Computed band gaps for crystals that contain aluminium

We calculate band gaps for 15 crystals that contain aluminium with HSE06@PBE, running GPAW 26.7.0, and list the results below. Before these calculations, another method, PBE, relaxes the crystal structures. We take the mean atomic mass from the formula, not from the calculations.

| crystal | structure | mean atomic mass (u) | band gap (eV) |
|---|---|---|---|
| Al2GaInO6 | P-6m2 | 33.45 | 3.3 |
| LaYAl2O6 | Imm2 | 37.78 | 6.1 |
| BaZrAl2O6 | I-42m | 37.85 | 4.8 |
| Al2InBP4 | Pm | 37.94 | 1.3 |
| AlGa6InN8 | Pm | 42.01 | 2.5 |
| Y4AlGaN6 | P-3m1 | 44.70 | 1.8 |
| AlGa3P4 | R3m | 45.01 | 2.3 |
| Al2SnPbO6 | Imm2 | 47.59 | 1.9 |
| AlGa2In3N6 | P3m1 | 49.58 | 1.3 |
| AlIn3Cd2O8 | R-3m | 51.73 | 2.5 |
| Al3InB2As6 | Cm | 55.58 | 1.0 |
| AlGa5As3P3 | Pm | 57.77 | 1.7 |
| ZnAl2P2I2 | C2 | 62.16 | 1.8 |
| Al2Ga4Sb3P3 | Cm | 65.92 | 0.7 |
| Al2GaInSb4 | P-42m | 90.69 | 0.8 |

We see a general tendency for a higher mean atomic mass to go with a smaller band gap. Not every pair follows the pattern. For AlIn3Cd2O8 and Al2InBP4, the mean atomic masses are 51.73 u and 37.94 u, so AlIn3Cd2O8 has the higher mean atomic mass, yet the band gaps are 2.5 eV and 1.3 eV, and the band gap of AlIn3Cd2O8 is the larger one. One more counterexample comes from ZnAl2P2I2 and AlGa2In3N6. For mean atomic mass, we get 62.16 u for ZnAl2P2I2 and 49.58 u for AlGa2In3N6. For band gap, we get 1.8 eV for ZnAl2P2I2 and 1.3 eV for AlGa2In3N6. So ZnAl2P2I2 has the higher mean atomic mass but the larger band gap.